Computed electron affinity, minimum direct gap and mean nearest-neighbour distance for films with (001) faces that contain oxygen

Calculations with PBEsol in VASP gave the electron affinity, minimum direct gap and mean nearest-neighbour distance of 17 films with (001) faces that contain oxygen, which are collected in the table below.

```
crystal         crystal structure                     film  electron affinity (eV)  minimum direct gap (eV)  mean nearest-neighbour distance (Å)
GeSnO4(001)               P-42_1m                    6.1 Å                    6.54                     1.39                                1.818
In2O3(001)                   C2/m                   13.2 Å                    5.81                     0.84                                2.128
AgO(001)                   I4_1/a                   11.5 Å                    5.64                     0.31                                2.026
HfTiTeO3(001)                   –   7 Å, Te at the surface                    4.66                     0.79                                2.075
SiO2(001)                  rutile                    6.7 Å                    4.48                     2.38                                1.707
KBrO4(001)                 I4_1/a                    9.8 Å                    4.34                     3.29                                1.834
Si5Se2O8(001)                   –   9 Å, Se at the surface                    4.11                     2.42                                1.681
TaInO4(001)                  P2/c                   10.3 Å                    4.06                     2.70                                1.942
AlGaCu2O4(001)               Pnnm                    7.3 Å                    3.73                     1.03                                1.842
Mg2CdO3(001)                    –   7 Å, Mg at the surface                    3.61                     2.27                                2.149
CsReO4(001)              I4_1/amd                    7.3 Å                    3.12                     4.26                                1.958
AgAsO2(001)                    C2                    6.3 Å                    2.94                     2.29                                1.898
NaClO4(001)                  Cmcm                    3.6 Å                    1.91                     5.91                                1.628
BeO(001)                 P4_2/mnm                   13.4 Å                    1.50                     5.53                                1.594
Ba2SnO4(001)                    –  13 Å, Ba at the surface                    1.30                     2.55                                2.257
SrCO3(001)                   Pnma                    4.2 Å                    1.16                     3.86                                1.527
CaO(001)                rock salt                    9.6 Å                    1.09                     2.99                                2.338
```

The largest minimum direct gap in the table was that of NaClO4(001) (5.91 eV), and the smallest was that of AgO(001) (0.31 eV). The table showed a tendency for the minimum direct gap to be smaller in crystals where the electron affinity was larger. This tendency did not hold for KBrO4(001) and AgAsO2(001). Although KBrO4(001) had the larger electron affinity (4.34 eV against 2.94 eV), its minimum direct gap of 3.29 eV was larger than the 2.29 eV of AgAsO2(001).